For this report I calculated the formation energy, minimum direct gap and mean nearest-neighbour distance of 20 crystals that contain oxygen, using PBE in VASP, and the results are gathered in the table below. The column for mean atomic mass follows from the formula alone and did not need any calculation.

```
crystal,formation energy (eV/atom),mean atomic mass (u),minimum direct gap (eV),mean nearest-neighbour distance (Å)
TiSiO4 (F222),-2.910,23.3,3.66,1.69
NaScTi2O6 (I-42m),-2.909,26.0,2.08,2.03
KSbP2O8 (R-3),-2.009,29.2,3.08,1.70
ScAsO4 (I4_1/amd),-2.230,30.6,3.52,1.79
Si2GeSnO8 (Cmm2),-2.035,31.3,2.10,1.83
SrZrAl2O6 (R32),-2.999,32.9,3.52,1.98
Ca2SbPO6 (Fm-3m),-2.044,32.9,3.13,1.99
LaSc2BO6 (R32),-2.988,33.6,3.61,1.80
SrSc2SnO6 (R3),-2.825,39.2,3.24,2.11
Zr3GeO8 (I-42m),-3.001,39.5,4.16,1.96
MoTe3O12 (R-3),-1.059,41.9,1.80,1.93
HfSiGe2O6 (P4/mmm),-1.902,44.8,1.34,2.01
TaNbO5 (I4mm),-2.675,50.6,1.32,1.92
Cs3As5O9 (P31m),-1.462,54.0,3.21,2.00
Ca2TaBiO6 (I4/m),-2.462,56.6,2.53,2.13
RbScHf2O6 (Amm2),-3.112,58.3,3.63,2.10
NaBiO2 (P6_3/mmc),-1.129,66.0,1.76,2.22
CaNb2Pb3O9 (P-3m1),-2.153,66.1,2.75,2.12
SnPbO3 (P4mm),-1.370,74.8,1.72,2.16
CuBiO2 (P3m1),-0.587,76.1,0.94,2.12
```

- Of the crystals in the table, Zr3GeO8 has the largest minimum direct gap (4.16 eV) and CuBiO2 has the smallest minimum direct gap (0.94 eV).
- Crystals whose minimum direct gap is larger mostly turn out to have a lower formation energy.
- Cs3As5O9 goes against this. Its minimum direct gap is larger than that of TaNbO5 (3.21 eV against 1.32 eV), yet its formation energy is higher (-1.462 eV/atom against -2.675 eV/atom).

It should be remembered that these calculations cannot tell us whether every one of these crystals can be made. Some are known only on paper.